## Reading a table of distance to the site's neighbours and change in volume per atom for point defects in crystals that contain strontium

We calculated the distance to the site's neighbours and change in volume per atom of 14 point defects in crystals that contain strontium with PET-OMat-S, running the calculations in UPET. The table gathers the results.

```
crystal,crystal structure,defect,mean distance to neighbours (Å),change in volume (%)
SrTe,rock salt,"As-doped, cell of 32 atoms",3.17,-1.239
SrWO4,I4_1/a,"Mo-doped, cell of 24 atoms",1.79,-0.251
SrCaTi2O6,I-42m,8.33% Cl,2.34,6.473
SrTi2PbO6,P4mm,"Sc-doped, cell of 40 atoms",2.69,4.100
Sr2MnO4,I4/mmm,"Fe-doped, cell of 28 atoms",1.97,0.848
SrPt2,cubic Laves,"Ta-doped, cell of 24 atoms",3.28,-1.169
Sr3SnO,Pm-3m,"Bi-doped, cell of 35 atoms",3.71,0.209
SrCl2,fluorite,"Ag-doped, cell of 24 atoms",2.98,-2.179
SrSnO3,Imma,"V-doped, cell of 30 atoms",1.99,-2.114
SrCaW2O8,I-4,"V-doped, cell of 24 atoms",1.76,-1.101
Sr2TiO4,I4/mmm,"Fe-doped, cell of 35 atoms",1.99,-0.525
SrMoO4,I4_1/a,"Ta-doped, cell of 24 atoms",1.87,-0.166
SrMg2Sb2,P-3m1,"Ag-doped, cell of 30 atoms",2.93,-0.511
SrTiO3,cubic perovskite,12.5% V,1.96,-0.345
```

Plotting distance to the site's neighbours against change in volume per atom for these crystals would give no clear trend. Start by finding the ends of the range. SrCaTi2O6 with 8.33% Cl has the largest change in volume per atom in the table, 6.473 %, and Ag-doped SrCl2 has the smallest change in volume per atom, -2.179 %.